# Longitudinal speed of sound and maximum zone-centre phonon frequency without LO shift: calculated values for crystals that contain cadmium

The 18 crystals that contain cadmium in this table are compared by longitudinal speed of sound and maximum zone-centre phonon frequency without LO shift. The calculations used PBE and were run in VASP.

```
crystal,longitudinal speed of sound (km/s),"max. phonon at Γ, no LO shift (cm⁻¹)"
InCd3 (Cu3Au type),2.4,109.21
CsCdI2Cl (Pmmm),2.6,200.55
ZnCdHg2Te4 (Pmm2),2.9,160.28
Cd2SnSeS2 (P3m1),3.0,241.41
ZnCdHgTe3 (Cm),3.1,161.68
CdPbTeSe (R3m),3.1,124.23
CdSb2 (Pna2_1),3.1,173.57
MnCdTe2 (R3m),3.2,176.74
Cd2TeSe (P-4m2),3.3,155.12
Cd3TeSeS (P3m1),3.4,251.34
CdSe (rock salt),3.8,82.33
Cd4HgS5 (I-4m2),3.9,275.12
CaCd2As2 (P-3m1),4.0,178.23
KCdCl3 (cubic perovskite),4.0,232.57
CdZnS2 (P-4m2),4.6,292.25
CdMoSnO6 (P312),5.0,708.40
AlInCdO4 (R3m),5.8,648.90
Sc3CdC (Pm-3m),5.9,373.49
```

No crystal in the table exceeds the longitudinal speed of sound of Sc3CdC, which is 5.9 km/s, and none falls below that of InCd3, which is 2.4 km/s. With some exceptions, the crystals with higher longitudinal speeds of sound are also those with higher maximum zone-centre phonon frequencies without LO shift. The tendency does not hold for CdSe and CsCdI2Cl. The longitudinal speed of sound of CdSe, 3.8 km/s, is higher than that of CsCdI2Cl, 2.6 km/s, but its maximum zone-centre phonon frequency without LO shift, 82.33 cm⁻¹, is lower than the 200.55 cm⁻¹ of CsCdI2Cl. Likewise, Cd2TeSe has a higher longitudinal speed of sound than Cd2SnSeS2 (3.3 km/s versus 3.0 km/s), while the maximum zone-centre phonon frequency without LO shift of Cd2TeSe is lower (155.12 cm⁻¹ versus 241.41 cm⁻¹). With longitudinal speeds of sound of 5.8 km/s and 5.9 km/s, AlInCdO4 and Sc3CdC are almost equal in longitudinal speed of sound. Their maximum zone-centre phonon frequencies without LO shift, 648.90 cm⁻¹ and 373.49 cm⁻¹, are not.